The minimum optical phonon frequency, formation energy and bulk modulus in the following table were computed in UPET 0.3.1 with PET-OMat-S, for 14 crystals that contain lead.

| crystal | structure | min. optical phonon at Γ (cm⁻¹) | formation energy (eV/atom) | bulk modulus (GPa) |
|---|---|---|---|---|
| Sn2Pb2TeS3 | Pmmm | -111.43 | -0.3998 | 46.15 |
| In2Pb | cubic Laves | -32.43 | 0.0737 | 32.76 |
| Rb2SrPbBr6 | P2_1/c | 15.95 | -1.7819 | 15.99 |
| Pb2TeS | R-3m | 19.51 | -0.4634 | 40.35 |
| Ge2Sn3Pb | P3m1 | 22.25 | 0.1581 | 36.24 |
| GePb3C2 | Cm | 27.66 | 1.1339 | 58.06 |
| CdPbTe2 | R-3m | 30.56 | -0.3464 | 40.65 |
| Sn9Pb | C2 | 34.33 | 0.0398 | 42.30 |
| MgPb2Te2Se | P-3m1 | 42.02 | -0.5952 | 42.39 |
| Si4GePbN8 | Pm | 58.93 | -0.5056 | 154.11 |
| Zr2Si3Pb | C2/m | 63.28 | -0.4256 | 103.56 |
| Si5Ge4PbC2 | Cm | 69.29 | 0.3156 | 81.87 |
| Ru4Ge3Pb | R3 | 83.38 | 0.0196 | 151.08 |
| Si9Pb | I-4 | 101.68 | 0.1158 | 76.96 |

There is a general tendency for the minimum optical phonon frequency and the bulk modulus to rise together, though not in every case. Compare Ge2Sn3Pb and Sn2Pb2TeS3: the minimum optical phonon frequency is higher for Ge2Sn3Pb (22.25 cm⁻¹, against -111.43 cm⁻¹), but the bulk modulus is lower (36.24 GPa, against 46.15 GPa). On average, the bulk modulus is 104.12 GPa for the 4 crystals that contain silicon and 50.60 GPa for the remaining ones.

A negative entry in the phonon frequencies is not an error. It marks an imaginary frequency, which means this form of the structure is not stable. Whether every one of these crystals can be made is not something these calculations can tell us, and a few exist only on paper.